Crystals of space group C2/m that contain nitrogen compared by band gap and formation energy

The table lists the band gap and formation energy of 12 crystals of space group C2/m that contain nitrogen, all calculated with LDA in CP2K.

| crystal | band gap (eV) | formation energy (eV/atom) |
|---|---|---|
| YSc4N5 | 0.000 | -2.3231 |
| Ti4CN3 | 0.000 | -1.9602 |
| Y2Sc3AlN6 | 0.000 | -2.0663 |
| ZrTiN2 | 0.000 | -2.2113 |
| YScN2 | 0.000 | -2.2310 |
| Y2ScInN4 | 0.826 | -1.6537 |
| Cd3SiGe2N6 | 0.837 | -0.1102 |
| Sc2AlInN4 | 1.511 | -1.5195 |
| GaAlN2 | 1.702 | -0.7658 |
| ScAl2In2N5 | 1.986 | -0.9970 |
| ScAl2Ga2N5 | 2.026 | -1.2369 |
| Al5InN6 | 3.253 | -1.2689 |

A larger band gap usually comes with a higher formation energy here, with some exceptions. Al5InN6 breaks this: its band gap is larger than that of Cd3SiGe2N6, 3.253 eV against 0.837 eV, yet its formation energy is lower, -1.2689 eV/atom against -0.1102 eV/atom. For the 6 crystals that contain aluminium, the mean band gap comes to 1.746 eV. The others average 0.277 eV. Same band gap roughly, 0.826 eV for Y2ScInN4 and 0.837 eV for Cd3SiGe2N6, but a clear gap in formation energy, -1.6537 eV/atom against -0.1102 eV/atom.